The following table contains calculated effective electron mass, effective hole mass and mean nearest-neighbour distance for 6 single layers. The calculations were done with PBEsol in GPAW.

| crystal | electron mass (mₑ) | hole mass (mₑ) | mean nearest-neighbour distance (Å) |
|---|---|---|---|
| Sb2Te2S | 0.115 | 0.32 | 2.880 |
| As5P | 0.300 | 0.11 | 2.415 |
| HfSn2S6 | 0.341 | 0.40 | 2.564 |
| Ge2Sn2Se3S5 | 0.371 | 0.35 | 2.483 |
| B6SeC3S2 | 0.471 | 0.39 | 1.711 |
| HfO2 | 1.396 | 1.61 | 2.098 |

The mean nearest-neighbour distance ranges from 1.711 Å for B6SeC3S2 to 2.880 Å for Sb2Te2S. The mean nearest-neighbour distance and the effective electron mass mostly move in opposite directions in this table: a larger mean nearest-neighbour distance usually goes with a smaller effective electron mass. This does not hold for HfSn2S6 and As5P. Although the mean nearest-neighbour distance of HfSn2S6 is larger (2.564 Å compared with 2.415 Å), its effective electron mass of 0.341 mₑ is larger than the 0.300 mₑ of As5P.